**Results for point defects in crystals that contain tin: maximum gap near the Fermi level and change in volume per atom**

The table lists maximum gap near the Fermi level and change in volume per atom for 12 point defects in crystals that contain tin, calculated with LDA in CP2K.

```
crystal       crystal structure                      defect  max. gap near the Fermi level (eV)  change in volume (%)
Sn3SeS5                    P3m1                      20% Cl                               0.226                   2.9
Ge3Sn3N8                     Pm                     12.5% C                               0.395                   2.2
SiGe2Sn                   I-42d  Sb-doped, cell of 32 atoms                               0.324                   2.1
GeSnO4                    I-4m2  In-doped, cell of 30 atoms                               1.446                   1.1
SnS2                      Fd-3m   I-doped, cell of 48 atoms                               0.788                   1.1
ZnSnSe2                     R3m                      25% Al                               0.385                   0.2
SnC                      P6_3mc                     6.25% N                               0.708                   0.2
CdAg2SnSe2S2               Fmm2                    12.5% Zn                               0.311                  -0.2
Ge4SnTe4S                   R3m                    8.33% Br                               0.344                  -1.1
ZnSnO3                      R3c  Ga-doped, cell of 40 atoms                               1.461                  -1.3
Si13Sn                       R3  Co-doped, cell of 28 atoms                               0.307                  -1.6
Sn2SeS3                    P3m1  Ge-doped, cell of 24 atoms                               0.326                  -1.7
```

- The largest maximum gap near the Fermi level in the table belongs to Ga-doped ZnSnO3 (1.461 eV), the smallest to Sn3SeS5 with 20% Cl (0.226 eV).
- Maximum gap near the Fermi level and change in volume per atom show no consistent connection in these data.
- Similar maximum gap near the Fermi level does not imply similar change in volume per atom: Sb-doped SiGe2Sn (0.324 eV, 2.1 %) and Ge-doped Sn2SeS3 (0.326 eV, -1.7 %) are an example.